Table of maximum atomic spin moment, band gap on the k-point mesh and lattice parameter c for crystals of space group P4_122

In the table, 12 crystals of space group P4_122 are listed together with their maximum atomic spin moment, band gap on the k-point mesh and lattice parameter c, obtained from PBE+U calculations performed in VASP. A gap below 0.1 eV counts as zero.

| crystal | max. spin moment of an atom (μB) | gap on the k-point mesh (eV) | c (Å) |
|---|---|---|---|
| MnTl2F4 | 4.67 | 3.0 | 9.74 |
| LiMnAgF4 | 4.67 | 2.0 | 8.97 |
| HfMn2O4 | 4.59 | 2.2 | 8.95 |
| NaLiNiF4 | 1.84 | 5.5 | 8.78 |
| NbMnAgO4 | 4.59 | 1.8 | 8.72 |
| MgNbCoO4 | 2.62 | 0.1 | 8.67 |
| CoCu2F4 | 2.79 | 0.6 | 8.58 |
| TiMnZnO4 | 4.57 | 1.2 | 8.58 |
| NbFeAgO4 | 3.73 | 2.0 | 8.54 |
| VZnCuO4 | 1.10 | 0.0 | 8.53 |
| Ni2SeO4 | 1.77 | 1.7 | 8.46 |
| LiVZnO4 | 0.00 | 2.0 | 8.26 |

In general, the maximum atomic spin moment is larger where the lattice parameter c is larger. This does not hold for NaLiNiF4 compared with TiMnZnO4. With a larger lattice parameter c, 8.78 Å versus 8.58 Å, NaLiNiF4 nonetheless has a smaller maximum atomic spin moment, 1.84 μB versus 4.57 μB. A comparison of NbMnAgO4 and MgNbCoO4 shows that a similar lattice parameter c (8.72 Å, 8.67 Å) does not imply a similar maximum atomic spin moment (4.59 μB, 2.62 μB). A mean lattice parameter c of 8.99 Å is obtained for the 5 crystals that contain manganese, compared with 8.55 Å for the others. Of the crystals listed, MnTl2F4 has the largest lattice parameter c, 9.74 Å, and LiVZnO4 has the smallest lattice parameter c, 8.26 Å.